**Effective hole mass, band gap and effective electron mass of crystals of three elements**

These are calculated values, not measured ones: effective hole mass, band gap and effective electron mass for 6 crystals of three elements, computed with r2SCAN using the unnamed code. These runs start from structures that had already been relaxed with LDA. The mean atomic mass is not a calculated result. It follows directly from the chemical formula.

| crystal | hole mass (mₑ) | band gap (eV) | electron mass (mₑ) | mean atomic mass (u) |
|---|---|---|---|---|
| Hf5GeN8 (I-4) | 3.1 | 2.009 | 1.2 | 77 |
| Zr3HfO8 (P-4m2) | 1.2 | 4.691 | 0.9 | 48 |
| ZrHfO4 (P-4m2) | 1.2 | 4.820 | 0.9 | 56 |
| Si3Ge3N8 (Imm2) | 0.8 | 2.796 | 0.4 | 30 |
| NbSbO4 (Cmmm) | 0.8 | 0.378 | 0.2 | 46 |
| NbAsO4 (Cmmm) | 1.2 | 0.295 | 0.2 | 39 |

There is a tendency for the effective electron mass to be larger where the mean atomic mass is higher. The trend breaks for NbSbO4 and Si3Ge3N8. Although NbSbO4 has the higher mean atomic mass of the two (46 u and 30 u), its effective electron mass is smaller, at 0.2 mₑ against 0.4 mₑ. Averaged over the 3 entries that contain hafnium, the effective electron mass is 1.0 mₑ. The remaining crystals average 0.3 mₑ.